Crystals that contain rhenium: formation energy and density

For this report I calculated the formation energy and density of 13 crystals that contain rhenium, using r2SCAN in VASP, and the results are gathered in the table below.

```
crystal,structure,formation energy (eV/atom),density (g/cm³)
GaIrRe6,P4/nmm,0.068,19.5
Re3C,Cmcm,0.147,19.2
ReW7,P-4m2,0.108,19.1
AgRe2,Fmmm,0.461,16.8
ZrHfRe4,P6_3mc,-0.445,16.3
ReB,I4_1/amd,-0.069,16.2
Re3SnC,Pm-3m,0.527,16.1
Y2Re4SiGeC2,Amm2,-0.472,11.0
Re3WTe4S4,R3m,-0.472,8.7
ReSnTe4,P2/m,0.010,7.8
ReW3O12,I4mm,-2.125,7.0
ReMoO6,P4/mbm,-1.856,5.9
Na4ReSN2,P4/mmm,-0.524,4.2
```

Re3SnC comes out with the highest formation energy in the table, 0.527 eV/atom, whilst ReW3O12 has the lowest formation energy, -2.125 eV/atom. The data suggest that the density tends to increase with the formation energy, even if not every crystal follows this. One exception concerns Re3SnC and GaIrRe6. The formation energy is higher for Re3SnC (0.527 eV/atom) than for GaIrRe6 (0.068 eV/atom), while the density of Re3SnC, at 16.1 g/cm³, is lower than that of GaIrRe6, at 19.5 g/cm³.